Here we have 16 point defects in crystals that contain tellurium, and the table gives their density of states near the Fermi level and maximum shift of a host atom as we calculate them with PBEsol in the unnamed code.

| crystal | crystal structure | defect | DOS within 0.4 eV of the Fermi level (states/eV per atom) | max. shift of a host atom (Å) |
|---|---|---|---|---|
| Sc6GaTe2 | P-62m | Te vacancy, cell of 26 atoms | 1.199 | 0.195 |
| CoTe2 | Pnnm | H interstitial, cell of 25 atoms | 0.720 | 0.186 |
| NbV2Te6 | C2/m | Te interstitial, cell of 28 atoms | 0.655 | 2.994 |
| Y4TeSe2 | R-3m | Y vacancy (6-fold site), cell of 27 atoms | 0.651 | 0.110 |
| NiTe | NiAs type | B interstitial, +0.5% biaxial strain in the (0001) plane, cell of 33 atoms | 0.598 | 1.020 |
| TiZnTe4 | P2/m | Ti vacancy, cell of 23 atoms | 0.499 | 0.620 |
| GeSb2Te4 | R-3m | Te interstitial, cell of 29 atoms | 0.477 | 0.961 |
| Y8SbAs3Te4 | R-3m | Y interstitial, cell of 33 atoms | 0.467 | 0.502 |
| Cr5Te8 | C2/m | Cr interstitial, cell of 27 atoms | 0.463 | 0.095 |
| Re3SnTe4S4 | R3m | S vacancy (next to 2 Re), cell of 23 atoms | 0.430 | 1.188 |
| SnSb2Te2S2 | R-3m | Te vacancy, cell of 27 atoms | 0.413 | 0.633 |
| In4Te3 | R-3m | Te vacancy (site 2 of 2), cell of 27 atoms | 0.398 | 0.543 |
| Ir3Te4Se4 | P-1 | Ir-on-Te antisite (site 2 of 2), cell of 33 atoms | 0.397 | 0.336 |
| LuTe2 | P4/nmm | Lu interstitial, cell of 25 atoms | 0.353 | 0.735 |
| FeTe2 | Pnnm | O interstitial, cell of 25 atoms | 0.349 | 0.547 |
| La2SbTe3 | P4/nmm | Sb-on-Te antisite (site 2 of 3), cell of 24 atoms | 0.330 | 0.023 |

The Te interstitial in NbV2Te6 has the largest maximum shift of a host atom in the table, 2.994 Å, and the Sb-on-Te antisite in La2SbTe3 has the smallest, 0.023 Å. In this table, density of states near the Fermi level and maximum shift of a host atom don't track each other in any clear way. With 0.655 states/eV per atom for the Te interstitial in NbV2Te6 and 0.651 states/eV per atom for the Y vacancy in Y4TeSe2, the density of states near the Fermi level barely differs, yet we get 2.994 Å and 0.110 Å for the maximum shift of a host atom.